The table below lists the maximum shift of a host atom and maximum gap near the Fermi level of 16 point defects in crystals that contain aluminium. All values were calculated with PBE in VASP.

| crystal | crystal structure | defect | max. shift of a host atom (Å) | max. gap near the Fermi level (eV) |
|---|---|---|---|---|
| Al5GaN6 | Cm | Ga-on-Al antisite (site 3 of 5), cell of 36 atoms | 0.063 | 3.481 |
| Al3GaAs2P2 | Pm | As-on-P antisite (next to 3 Al and 1 Ga), cell of 32 atoms | 0.069 | 1.440 |
| Al3As2P | P3m1 | As-on-P antisite, cell of 24 atoms | 0.072 | 1.333 |
| GaAlN2 | P3m1 | N vacancy (next to 4 Ga), cell of 31 atoms | 0.081 | 1.795 |
| YSc3AlN5 | R3m | Sc vacancy (site 2 of 3), cell of 29 atoms | 0.177 | 0.567 |
| Al2CuAgO4 | P-6m2 | O interstitial, cell of 33 atoms | 0.189 | 0.406 |
| AlGa3In2N6 | P3m1 | N vacancy (site 1 of 6), cell of 35 atoms | 0.192 | 0.728 |
| ZnAl4CdO8 | F-43m | Al vacancy, cell of 27 atoms | 0.302 | 2.627 |
| ScAlGa2N4 | P-42m | Al vacancy, cell of 31 atoms | 0.349 | 1.726 |
| AlGaIn2N4 | P3m1 | Ga vacancy, cell of 31 atoms | 0.354 | 0.367 |
| Al3GaO6 | Cm | O vacancy (site 5 of 6), cell of 29 atoms | 0.401 | 3.133 |
| Al2CdTe4 | I-4 | Te-on-Al antisite (site 1 of 2), cell of 35 atoms | 0.434 | 0.540 |
| Al5GaP6 | Cm | H interstitial, cell of 37 atoms | 0.475 | 1.302 |
| Al4InAs2P3 | Cm | P vacancy (site 2 of 3), cell of 29 atoms | 0.530 | 0.513 |
| Al2Ga3InP6 | Pm | Al vacancy (site 1 of 2), cell of 23 atoms | 0.878 | 1.497 |
| LiAlW2O8 | P2 | Al interstitial, cell of 25 atoms | 2.217 | 1.747 |

Of the crystals listed, the Al interstitial in LiAlW2O8 has the largest maximum shift of a host atom, at 2.217 Å, and the Ga-on-Al antisite in Al5GaN6 has the smallest maximum shift of a host atom, at 0.063 Å. Knowing the maximum shift of a host atom of a crystal here tells one little about its maximum gap near the Fermi level. Of the crystals listed, 4 contain oxygen. Their mean maximum shift of a host atom is 0.777 Å, while that of the others is 0.306 Å.